Calculations with PBE+D3(BJ) in GPAW 26.7.0 were performed for 7 point defects in crystals that contain gallium, and the resulting change in volume per atom and distance to the site's neighbours are collected in the table below.

| crystal | crystal structure | defect | change in volume (%) | mean distance to neighbours (Å) |
|---|---|---|---|---|
| GaIn3Se4 | P3m1 | Sn-doped, cell of 32 atoms | 1.6 | 2.754 |
| Ga2In2TeSe3 | P3m1 | Pb-doped, cell of 32 atoms | 1.1 | 2.797 |
| GaIn3Se3S | P3m1 | Sb-doped, cell of 32 atoms | 0.8 | 2.611 |
| Ga8As7P | Pm | 6.25% Ge | 0.8 | 2.506 |
| Ga3InSe3S | P3m1 | 8.33% Cl | 0.3 | 2.607 |
| Ga4Te3Se | P3m1 | S-doped, cell of 32 atoms | -0.6 | 2.450 |
| Ga4In4Se7S | P3m1 | 8.33% Zn | -1.2 | 2.448 |

The largest change in volume per atom in the table is found for Sn-doped GaIn3Se4 (1.6 %), the smallest for Ga4In4Se7S with 8.33% Zn (-1.2 %). Crystals with a larger change in volume per atom mostly have a larger distance to the site's neighbours as well. This does not hold for Sn-doped GaIn3Se4 and Pb-doped Ga2In2TeSe3. The change in volume per atom of Sn-doped GaIn3Se4 is larger (1.6 % against 1.1 %), but its distance to the site's neighbours is smaller (2.754 Å against 2.797 Å).